For 6 crystals of space group R-3, the table gives band gap and maximum atomic spin moment as calculated with r2SCAN in VASP. Before these calculations, all structures had been relaxed with rev-vdW-DF2. The mean atomic mass needs no calculation beyond the formula.

```
crystal	band gap (eV)	max. spin moment of an atom (μB)	mean atomic mass (u)
VCl3	0.50	1.863	39.32
Ag2ReCl6	1.35	2.449	68.29
MnGeO3	0.65	2.825	35.11
CrBr3	1.94	2.991	72.93
CrGeTe3	0.47	3.300	101.49
CrSiTe3	0.68	3.303	92.58
```

In most cases, the crystals with the higher mean atomic mass also have the larger maximum atomic spin moment. One exception is VCl3. Its mean atomic mass is higher than that of MnGeO3, 39.32 u against 35.11 u, but its maximum atomic spin moment is smaller, 1.863 μB against 2.825 μB. The mean maximum atomic spin moment is 3.198 μB among the 3 crystals that contain chromium and 2.379 μB among the rest.